Crystals of three elements: maximum atomic spin moments

Below are 14 crystals of three elements. Their maximum atomic spin moments come from calculations with r2SCAN in VASP. The structures used here come from an earlier relaxation with PBE+U. The mean atomic mass follows from the formula alone. It is not a result of the calculations.

```
crystal,structure,max. spin moment of an atom (μB),mean atomic mass (u)
Co2S2O9,Fdd2,1.1,25.1
NaCr4O8,P1,2.6,27.6
Ca2FeF6,Cmce,3.7,27.8
Ni5CuO8,R-3m,1.8,34.6
Fe2Co3O6,Pnnm,3.9,35.0
ZnCo2O4,spinel,0.0,35.3
V7PbO12,C2/m,1.9,37.8
Sr2Fe2O5,Cc,4.0,40.8
Fe5BiO8,R-3m,3.9,44.0
VAuF6,P4_2/mcm,0.0,45.2
Rb3MnO3,P2_1/c,3.5,51.3
CrAg3O3,P4_2/mnm,2.9,60.5
Lu3Mn2O7,I4/mmm,4.0,62.2
Mn2Pb3O8,C2,1.8,66.1
```

The mean atomic mass of Ni5CuO8 (34.6 u) is close to that of Fe2Co3O6 (35.0 u). The maximum atomic spin moment is not close, though. It is 1.8 μB for Ni5CuO8 and 3.9 μB for Fe2Co3O6. Looking at the mean atomic mass and the maximum atomic spin moment together, we find no clear relation between them.